# Sheets that contain lead: band gap, mean nearest-neighbour distance, interlayer binding energy and layer spacing

For 6 sheets that contain lead we calculated the band gap, mean nearest-neighbour distance, interlayer binding energy and layer spacing with rev-vdW-DF2, using VASP 6.6.1. The results are collected in the table below.

| crystal | form | band gap (eV) | mean nearest-neighbour distance (Å) | binding energy of the two layers (J/m²) | layer spacing (Å) |
|---|---|---|---|---|---|
| PbBr2 | parallel, Br over a deeper Br | 2.561 | 3.0575 | 0.1703 | 6.33 |
| SrPbPI | parallel, Pb over Sr | 0.000 | 2.9970 | 0.2538 | 8.53 |
| PbSb2Te4 | turned 180°, Te over Sb | 0.447 | 3.0998 | 0.3348 | 14.18 |
| HgPbTe2 | parallel, Te over Hg | 0.314 | 2.9142 | 0.2643 | 8.48 |
| PbCl2 | parallel, Cl over a deeper Cl | 2.850 | 2.9200 | 0.1613 | 5.77 |
| PbSe | parallel, Pb over Se | 0.468 | 2.8136 | 0.1696 | 5.32 |

Crystals with a larger band gap generally have a lower interlayer binding energy. The comparison of PbSb2Te4 with SrPbPI runs counter to this trend. Although PbSb2Te4 has the larger band gap of the two (0.447 eV against 0.000 eV), its interlayer binding energy is higher (0.3348 J/m² against 0.2538 J/m²). At 2.850 eV, the band gap of PbCl2 is the largest in the set. The smallest value, 0.000 eV, belongs to SrPbPI.